The table below lists the defect formation energy, outward shift of the neighbours and maximum shift of a host atom of 12 sulfur vacancies in crystals that contain sulfur, all calculated with PBEsol in GPAW.

```
crystal    crystal structure                                               defect  defect formation energy (eV)  mean outward shift of neighbours (Å)  max. shift of a host atom (Å)
Zn5Se2S3                 R3m            S vacancy (site 3 of 3), cell of 29 atoms                         3.721                                  -0.2                            0.7
W2MoSe2S4                  –     S vacancy (site 2 of 4), sheet, cell of 26 atoms                         3.121                                   0.0                            0.1
Na3AuS2                 R-3c                          S vacancy, cell of 23 atoms                         2.752                                  -2.0                            2.0
In2CS                    R3m                          S vacancy, cell of 27 atoms                         2.392                                  -0.2                            0.3
LiHS                  Pmc2_1            S vacancy (site 1 of 2), cell of 23 atoms                         2.281                                  -1.5                            1.5
Al2CS                   R-3m                          S vacancy, cell of 27 atoms                         2.265                                   0.0                            0.1
ZrTiS4                P2_1/m  S vacancy (next to 1 Ti and 2 Zr), cell of 23 atoms                         2.256                                   0.3                            0.5
Nb2PdS6                    –     S vacancy (site 2 of 3), sheet, cell of 26 atoms                         2.042                                   0.0                            0.2
ZnS                   P6_3mc            S vacancy (site 1 of 3), cell of 35 atoms                         2.034                                  -0.3                            0.5
SbAsTe2S                   –                   S vacancy, sheet, cell of 34 atoms                         1.162                                   0.0                            0.2
In2S3                   R-3c                          S vacancy, cell of 29 atoms                         1.048                                  -0.2                            0.6
BiSbS3                    C2  S vacancy (next to 1 Bi and 1 Sb), cell of 29 atoms                         0.745                                  -0.8                            1.5
```

The highest defect formation energy belongs to the S vacancy in Zn5Se2S3, with 3.721 eV, and the lowest defect formation energy to the S vacancy in BiSbS3, with 0.745 eV. Do not look for a trend between the outward shift of the neighbours and the defect formation energy here, because the table does not show one.

The defect energies refer to neutral defects, with atoms exchanged with the pure elements.